## Calculated density of states near the Fermi level and substitution energy for point defects in crystals that contain carbon

Here we have 10 point defects in crystals that contain carbon, and for each one the table lists the density of states near the Fermi level and substitution energy, which we calculated with PBEsol in Quantum ESPRESSO 7.5.

```
crystal,crystal structure,defect,DOS within 0.4 eV of the Fermi level (states/eV per atom),substitution energy (eV)
TiMoCN,P3m1,"In-doped, cell of 36 atoms",0.5,2.7
Zr2AlC,P6_3/mmc,"B-doped, cell of 32 atoms",0.4,1.4
TiVC2,P4/mmm,"Sc-doped, cell of 32 atoms",0.4,1.2
YNi2B2C,I4/mmm,"La-doped, cell of 30 atoms",0.4,0.8
TiMo3CN3,P3m1,"P-doped, cell of 32 atoms",0.4,1.0
Ti3CN2,Immm,"Hf-doped, cell of 30 atoms",0.3,0.2
Hf2TiCN2,P3m1,"Si-doped, cell of 24 atoms",0.3,3.6
Hf4CN3,R-3m,"P-doped, cell of 32 atoms",0.2,3.4
Al3InC3,P-6m2,"As-doped, cell of 28 atoms",0.2,-1.1
TaSi5C6,P3m1,"Al-doped, cell of 48 atoms",0.2,0.9
```

Among these crystals, Si-doped Hf2TiCN2 has the highest substitution energy, 3.6 eV, while As-doped Al3InC3 has the lowest, −1.1 eV. For substitution energy and density of states near the Fermi level, there's no clear pattern across the table. The 5 crystals that contain nitrogen have a mean substitution energy of 2.2 eV, and the rest have one of 0.6 eV. All defects here carry no charge. Their energies assume that atoms are exchanged with the pure elements.